Band gap and electronic permittivity for a set of crystals of space group P6_3/mmc

Below are calculated band gap and electronic permittivity for 13 crystals of space group P6_3/mmc. The calculations used LDA and ran in VASP.

| crystal | band gap (eV) | electronic relative permittivity |
|---|---|---|
| LiTaO2 | 1.915 | 7.73 |
| Zr2SN2 | 0.520 | 9.82 |
| Li3N | 1.164 | 5.34 |
| SrO | 2.595 | 3.45 |
| GaAgO2 | 0.853 | 6.25 |
| NaTaO2 | 1.494 | 7.34 |
| MgO | 3.482 | 2.95 |
| GaCuO2 | 1.187 | 5.87 |
| LiInO2 | 1.940 | 3.69 |
| BaS | 2.260 | 4.07 |
| LiScO2 | 3.845 | 3.79 |
| LiGaO2 | 2.890 | 3.53 |
| LiO | 2.194 | 3.25 |

There is a clear trend. A larger band gap tends to come with a lower electronic permittivity. A few crystals may break it. Not every crystal fits. LiScO2 has a larger band gap than LiO, 3.845 eV against 2.194 eV. Yet its electronic permittivity is higher, 3.79 against 3.25. A further case involves LiTaO2 and Li3N. With a band gap of 1.915 eV, LiTaO2 is ahead of Li3N, which has 1.164 eV. But the electronic permittivity of LiTaO2 comes to 7.73, and that of Li3N to 5.34. So the electronic permittivity of LiTaO2 is higher. The band gaps here come from LDA. Such values are usually smaller than measured ones.